This memo collects calculated change in volume per atom and distance to the site's neighbours for 8 point defects in crystals that contain nickel. The calculations were run with EAM in LAMMPS.

```
crystal    crystal structure                      defect  change in volume (%)  mean distance to neighbours (Å)
FeCoNiPt                Pmmm                      25% Cu                  0.04                            2.560
FeNi3                 I4/mmm                    12.5% Cu                  0.04                            2.515
Ta2Ni                 I4/mcm  Fe-doped, cell of 24 atoms                  0.17                            2.592
FeCo4Ni4              I4/mmm  Pt-doped, cell of 27 atoms                  0.64                            2.528
Co3Ni2Pt2             I4/mmm                      10% Ag                  0.65                            2.640
Ni7Pt                   C2/m                    7.14% Pd                  2.69                            2.561
Ni3Pd             Cu3Au type                    8.33% Au                  3.35                            2.631
Fe3Co4Ni5               Pmm2                      25% Au                  4.09                            2.593
```

Although FeCoNiPt with 25% Cu and Ni7Pt with 7.14% Pd share almost the same distance to the site's neighbours (2.560 Å against 2.561 Å), the change in volume per atom of FeCoNiPt with 25% Cu is 0.04 % and that of Ni7Pt with 7.14% Pd is 2.69 %. In most cases, a larger distance to the site's neighbours goes together with a larger change in volume per atom. One exception: Co3Ni2Pt2 with 10% Ag has a larger distance to the site's neighbours than Fe3Co4Ni5 with 25% Au (2.640 Å against 2.593 Å), while the change in volume per atom of Co3Ni2Pt2 with 10% Ag is smaller (0.65 % against 4.09 %).